Below are minimum optical phonon frequency, mean nearest-neighbour distance, maximum zone-centre phonon frequency without LO shift and density of states near the Fermi level of 7 crystals that contain thorium. All values come from r2SCAN calculations run in VASP.

```json
[
  {"crystal": "Th3Al2", "structure": "P4/mbm", "min. optical phonon at Γ (cm⁻¹)": 46.7, "mean nearest-neighbour distance (Å)": 3.03, "max. phonon at Γ, no LO shift (cm⁻¹)": 313.20, "DOS within 0.2 eV of the Fermi level (states/eV per atom)": 1.109},
  {"crystal": "Th2Ag", "structure": "I4/mcm", "min. optical phonon at Γ (cm⁻¹)": 51.6, "mean nearest-neighbour distance (Å)": 3.12, "max. phonon at Γ, no LO shift (cm⁻¹)": 152.09, "DOS within 0.2 eV of the Fermi level (states/eV per atom)": 1.181},
  {"crystal": "Th2In", "structure": "I4/mcm", "min. optical phonon at Γ (cm⁻¹)": 54.8, "mean nearest-neighbour distance (Å)": 3.23, "max. phonon at Γ, no LO shift (cm⁻¹)": 158.76, "DOS within 0.2 eV of the Fermi level (states/eV per atom)": 0.969},
  {"crystal": "ThSbS", "structure": "P4/nmm", "min. optical phonon at Γ (cm⁻¹)": 60.2, "mean nearest-neighbour distance (Å)": 2.90, "max. phonon at Γ, no LO shift (cm⁻¹)": 249.57, "DOS within 0.2 eV of the Fermi level (states/eV per atom)": 0.395},
  {"crystal": "ThAl2Au2", "structure": "P4/nmm", "min. optical phonon at Γ (cm⁻¹)": 61.1, "mean nearest-neighbour distance (Å)": 2.70, "max. phonon at Γ, no LO shift (cm⁻¹)": 338.48, "DOS within 0.2 eV of the Fermi level (states/eV per atom)": 0.361},
  {"crystal": "Th2Pd", "structure": "I4/mcm", "min. optical phonon at Γ (cm⁻¹)": 61.5, "mean nearest-neighbour distance (Å)": 3.08, "max. phonon at Γ, no LO shift (cm⁻¹)": 135.06, "DOS within 0.2 eV of the Fermi level (states/eV per atom)": 0.977},
  {"crystal": "ThPt3", "structure": "Cu3Au type", "min. optical phonon at Γ (cm⁻¹)": 91.7, "mean nearest-neighbour distance (Å)": 2.98, "max. phonon at Γ, no LO shift (cm⁻¹)": 140.09, "DOS within 0.2 eV of the Fermi level (states/eV per atom)": 0.521}
]
```

The density of states near the Fermi level spans 0.361 states/eV per atom (ThAl2Au2) to 1.181 states/eV per atom (Th2Ag). As a rule, though not without exceptions, a crystal with a higher density of states near the Fermi level also has a larger mean nearest-neighbour distance. The comparison between Th3Al2 and Th2In breaks the pattern. The density of states near the Fermi level is 1.109 states/eV per atom for Th3Al2 and 0.969 states/eV per atom for Th2In, but the mean nearest-neighbour distance of Th3Al2, 3.03 Å, is smaller than the 3.23 Å found for Th2In.